**Minimum direct gaps of crystals that contain indium**

The table lists minimum direct gaps for 11 crystals that contain indium, calculated at the PBE+D3(BJ) level with ABINIT 10.8.3. Unlike the other columns, the mean atomic mass is fixed by the formula alone.

| crystal | structure | minimum direct gap (eV) | mean atomic mass (u) |
|---|---|---|---|
| InAgP2O6 | C2 | 1.8 | 38.1 |
| InS | C2/m | 1.4 | 73.4 |
| In2S3 | R-3m | 1.0 | 65.2 |
| InAlN2 | P3m1 | 1.0 | 42.5 |
| InS | P6_3/mmc | 0.8 | 73.4 |
| InCuP2O6 | C2 | 0.7 | 33.6 |
| In2NCl | R3m | 0.7 | 69.8 |
| In2BrN | R3m | 0.6 | 80.9 |
| Ga3InSe4 | P3m1 | 0.6 | 80.0 |
| In8Se5S3 | P3m1 | 0.4 | 88.1 |
| GaInTeSe | P-6m2 | 0.3 | 97.8 |

Where the mean atomic mass is higher, the minimum direct gap is usually smaller. InS (C2/m) and InCuP2O6 run against this trend. The mean atomic mass of InS (C2/m) is higher (73.4 u against 33.6 u), but its minimum direct gap is larger (1.4 eV against 0.7 eV).

Extremes of minimum direct gap: InAgP2O6 at 1.8 eV and GaInTeSe at 0.3 eV. The 3 crystals that contain selenium have a mean minimum direct gap of 0.4 eV, against 1.0 eV for the rest.